Calculations with PBEsol in Quantum ESPRESSO 7.5 were performed for 14 films that contain palladium, and the resulting mean nearest-neighbour distance, electron affinity, ionisation energy and surface energy are collected in the table below.

| crystal | crystal structure | film | mean nearest-neighbour distance (Å) | electron affinity (eV) | ionisation energy (eV) | surface energy (J/m²) |
|---|---|---|---|---|---|---|
| PdF4(100) | I4_1md | 6.6 Å | 1.90 | 8.735 | 8.87 | 0.614 |
| PdAs2O6(11-20) | P-31m | 9.8 Å | 1.85 | 6.386 | 6.58 | 0.941 |
| PdPtTe2(11-20) | R3m | 4.0 Å | 2.55 | 4.933 | 5.25 | 0.636 |
| PdAs2(001) | Pa-3 | 6.0 Å | 2.40 | 4.818 | 4.93 | 0.893 |
| PdRuSi2(001) | P2_1 | 4.7 Å | 2.41 | 4.760 | 4.85 | 1.430 |
| PdSeS(010) | P2_1/c | 5.8 Å | 2.26 | 4.681 | 5.21 | 0.421 |
| TiPdSi2(010) | Pmc2_1 | 4.8 Å | 2.41 | 4.570 | 4.76 | 1.446 |
| PdTeSe(11-20) | P3m1 | 3.9 Å | 2.53 | 4.127 | 4.26 | 0.596 |
| ZrPdSn(110) | half-Heusler | 4.5 Å | 2.62 | 3.954 | 4.06 | 1.710 |
| Sr2PdO3(010) | Immm | 7.9 Å | 2.15 | 3.324 | 3.37 | 1.181 |
| Na2PdC2(11-20) | P-3m1 | 8.9 Å | 1.90 | 3.151 | 3.75 | 0.445 |
| Ba2PdO3(001) | Immm | 13.2 Å | 2.24 | 2.267 | 2.30 | 0.463 |
| K2PdO2(010) | Immm | 5.3 Å | 2.20 | 1.522 | 1.57 | 0.498 |
| Rb2PdC2(11-20) | P-3m1 | 10.7 Å | 2.08 | 1.210 | 2.45 | 0.311 |

For most entries, a higher ionisation energy is accompanied by a larger electron affinity. PdSeS(010) and PdAs2(001) run against this tendency. Although PdSeS(010) has the higher ionisation energy (5.21 eV, compared with 4.93 eV for PdAs2(001)), its electron affinity of 4.681 eV is smaller than the 4.818 eV of PdAs2(001). The ionisation energy ranges from 1.57 eV for K2PdO2(010) to 8.87 eV for PdF4(100).